## Computed Debye temperature, bulk modulus and maximum zone-centre phonon frequency without LO shift, crystals of three elements

Calculated values of Debye temperature, bulk modulus and maximum zone-centre phonon frequency without LO shift follow for 9 crystals of three elements. Method: Stillinger-Weber. Program: LAMMPS.

```
crystal,structure,elastic Debye temperature (K),bulk modulus (GPa),"max. phonon at Γ, no LO shift (cm⁻¹)"
Cd4HgTe5,P3m1,177,42.56,204
Cd3Te2Se,Imm2,207,45.91,237
Cd2TeS,P3m1,235,48.72,347
Cd5TeSe4,Imm2,238,50.78,255
CdHg4Se5,Imm2,180,51.99,239
Zn2CdTe3,Cm,208,52.37,271
Cd5SeS4,Cm,313,59.48,378
Hg5TeS4,I-4m2,180,61.48,345
ZnCd3S4,P-43m,331,64.60,417
```

On the whole, the Debye temperature is higher where the maximum zone-centre phonon frequency without LO shift is higher. Not every pair follows the tendency. Hg5TeS4 has a higher maximum zone-centre phonon frequency without LO shift than Cd5TeSe4 (345 cm⁻¹ and 255 cm⁻¹), but its Debye temperature is lower (180 K and 238 K). ZnCd3S4 has the highest Debye temperature in the table, at 331 K, and Cd4HgTe5 the lowest, at 177 K.